# Results for crystals that contain strontium: elastic constant C13 and longitudinal speed of sound

For 14 crystals that contain strontium we calculated the elastic constant C13 and longitudinal speed of sound with MACE-MPA-0 in MACE 0.3.16, and the results are in the table below.

| crystal | structure | C13 (GPa) | longitudinal speed of sound (km/s) |
|---|---|---|---|
| SrLi3AuSb2 | R3m | 19.4 | 3.402 |
| SrMgTe2 | R-3m | 25.0 | 3.708 |
| SrMnSn2 | I4/mmm | 28.0 | 3.130 |
| Sr2Au2AsP | P-6m2 | 29.8 | 3.586 |
| SrWS4 | I4_1/a | 30.9 | 3.782 |
| BaSrBiSb5 | P4/mmm | 38.4 | 2.846 |
| SrCuO2 | P4/mmm | 41.2 | 5.867 |
| Sr2TiRuS6 | I4/m | 63.5 | 5.472 |
| SrCdSn2O6 | R3 | 66.0 | 5.324 |
| SrPd2AsP | I4mm | 72.9 | 4.149 |
| Sr3Hf2NbO9 | P4/mmm | 80.8 | 6.466 |
| BaSr2Nb3O9 | P4/mmm | 89.1 | 6.693 |
| Sr3Ti2SnO9 | P-3m1 | 98.4 | 7.315 |
| BaSr2Ge3O9 | P4/mmm | 107.5 | 7.008 |

The highest longitudinal speed of sound in the table belongs to Sr3Ti2SnO9 (7.315 km/s), the lowest longitudinal speed of sound to BaSrBiSb5 (2.846 km/s). On the whole, the longitudinal speed of sound and the elastic constant C13 go up together: a higher longitudinal speed of sound tends to come with a higher elastic constant C13. SrMgTe2 and BaSrBiSb5 do not follow this. The longitudinal speed of sound of SrMgTe2 is higher (3.708 km/s versus 2.846 km/s), but its elastic constant C13 of 25.0 GPa is lower than the 38.4 GPa of BaSrBiSb5.